For 12 crystals of space group Cm that contain nitrogen, the band gaps were calculated with PW91, using SIESTA, and the results are collected in the following table. Before the present calculations, all structures were relaxed with PBE. The mean atomic mass is not a result of the calculations. It follows directly from the chemical formula.

| crystal | mean atomic mass (u) | band gap (eV) |
|---|---|---|
| Al2B3N5 | 15.64 | 2.523 |
| Si3Ge2SnN8 | 32.88 | 1.673 |
| YAlGaN3 | 37.94 | 2.399 |
| SiGeSnN4 | 39.35 | 1.091 |
| ScAl2GaIn2N6 | 40.19 | 1.522 |
| ScAlGa2In2N6 | 43.76 | 1.267 |
| Al3GaIn4N8 | 45.13 | 0.792 |
| SiGe2Sn3N8 | 45.82 | 0.392 |
| ScGa3In2N6 | 47.32 | 1.047 |
| Zr2HfTiN4 | 58.10 | 0.000 |
| TaNbCN | 74.97 | 0.000 |
| TaNbN2 | 75.47 | 0.000 |

Separating the 5 crystals that contain aluminium from the others gives mean band gaps of 1.701 eV and 0.600 eV, respectively. In general, a higher mean atomic mass goes together with a smaller band gap. Compare YAlGaN3 with Si3Ge2SnN8. The mean atomic mass is higher for YAlGaN3 (37.94 u, against 32.88 u), while the band gap of YAlGaN3 is larger (2.399 eV, against 1.673 eV).